Crystals of three elements and their mean nearest-neighbour distance and formation energy

We have now calculated the mean nearest-neighbour distance and formation energy for 15 crystals of three elements, using r2SCAN in VASP 6.6.1, and the results are collected in the table. The mean atomic mass is not a calculated result. It follows directly from the formula.

| crystal | structure | mean nearest-neighbour distance (Å) | formation energy (eV/atom) | mean atomic mass (u) |
|---|---|---|---|---|
| TaInO4 | Cmmm | 2.01 | -2.61 | 60.0 |
| SrCaO2 | P4/nmm | 2.41 | -3.10 | 39.9 |
| GaBP2 | P3m1 | 2.08 | -0.22 | 35.6 |
| CsPbBr3 | cubic perovskite | 3.20 | -1.59 | 116.0 |
| LiInSe2 | Pna2_1 | 2.56 | -1.06 | 69.9 |
| VWB4 | Pmmm | 1.93 | -0.41 | 46.3 |
| AgAu2Sn | P-6m2 | 2.78 | 0.00 | 155.1 |
| NaMgBi | P4/nmm | 3.05 | -0.53 | 85.4 |
| Hf3Ti2C5 | Immm | 2.23 | -1.08 | 69.1 |
| Ti5NbN6 | P-3m1 | 2.12 | -1.84 | 34.7 |
| InTl7Te4 | P3m1 | 3.17 | -0.34 | 171.3 |
| Y2Te2S | P-6m2 | 2.90 | -1.76 | 93.0 |
| In4Cu7Au | P-3m1 | 2.62 | 0.03 | 91.8 |
| HfSnO4 | R-3m | 2.17 | -2.73 | 60.2 |
| Ge4Te3Se | P4/mmm | 2.90 | -0.02 | 94.0 |

Where the mean nearest-neighbour distance is larger, the mean atomic mass is usually higher too. A case that breaks the pattern is NaMgBi next to AgAu2Sn. Its mean nearest-neighbour distance is larger, 3.05 Å compared with 2.78 Å, and still its mean atomic mass is lower, 85.4 u compared with 155.1 u. The same happens with Ti5NbN6 and VWB4. At 2.12 Å, Ti5NbN6 has the larger mean nearest-neighbour distance (1.93 Å for VWB4), and still its mean atomic mass of 34.7 u is lower than the 46.3 u found for VWB4. With a mean nearest-neighbour distance of 3.20 Å for CsPbBr3 and 3.17 Å for InTl7Te4, the two are close, yet the mean atomic mass is 116.0 u for CsPbBr3 and 171.3 u for InTl7Te4.